Single layers that contain tellurium: energy above the bulk and mean nearest-neighbour distance

We ran PET-OMAD-S+D3(BJ) in UPET on 13 single layers that contain tellurium. What came out is the energy above the bulk and mean nearest-neighbour distance you see in the table.

| crystal | energy above the bulk (J/m²) | mean nearest-neighbour distance (Å) |
|---|---|---|
| BiSb3Te6 | 0.773 | 2.9834 |
| TaIrTe4 | 0.967 | 2.6902 |
| In2TeSe | 0.494 | 2.7151 |
| Sb2Te2S | 0.773 | 2.8647 |
| Mo2TeS3 | 0.906 | 2.4327 |
| Al2TeSe | 0.455 | 2.5326 |
| Bi2Sb2Te2SeS3 | 0.620 | 2.7588 |
| W2TeS3 | 0.916 | 2.4432 |
| CdMoTeO6 | 0.737 | 1.8845 |
| Bi2Sb2Te3S3 | 0.643 | 2.7921 |
| Bi2TeSeS | 0.641 | 2.8611 |
| Bi3SbTe6 | 0.729 | 3.0192 |
| BiSb5Te6Se3 | 0.708 | 2.9477 |

What about the energy above the bulk and the mean nearest-neighbour distance? In this table I don't see a clear link between them. CdMoTeO6 and Bi3SbTe6 have nearly equal energies above the bulk, 0.737 J/m² and 0.729 J/m². Their mean nearest-neighbour distances differ clearly, 1.8845 Å and 3.0192 Å. The mean nearest-neighbour distance runs from 1.8845 Å for CdMoTeO6 up to 3.0192 Å for Bi3SbTe6.